### Calculated density of states near the Fermi level, mean nearest-neighbour distance and Fermi velocity of crystals of three elements

The table lists 10 crystals of three elements with their density of states near the Fermi level, mean nearest-neighbour distance and Fermi velocity. All values come from PBEsol calculations run in GPAW.

```
crystal,structure,DOS within 0.2 eV of the Fermi level (states/eV per atom),mean nearest-neighbour distance (Å),mean Fermi velocity (×10⁵ m/s)
NiRu2Mo,P-6m2,1.322,2.58,3.1
Fe2NiPt,Cmmm,0.626,2.57,4.2
Ta2NbIr,Heusler,0.450,2.77,3.6
GeSn2Sb,Cm,0.449,2.82,9.4
MgFeO2,P4/mmm,0.442,1.99,4.0
In2CuSn,C2/m,0.389,2.80,11.1
Al2CuAu,P-3m1,0.383,2.52,9.8
CuAgSn2,Pmm2,0.371,2.74,9.3
LuInAg2,Heusler,0.332,2.94,7.8
AlCuAg2,P4/mmm,0.287,2.73,11.0
```

LuInAg2 has the largest mean nearest-neighbour distance here, 2.94 Å. MgFeO2 has the smallest, 1.99 Å. Now compare the mean nearest-neighbour distance with the Fermi velocity. In this table there is no clear relation between them.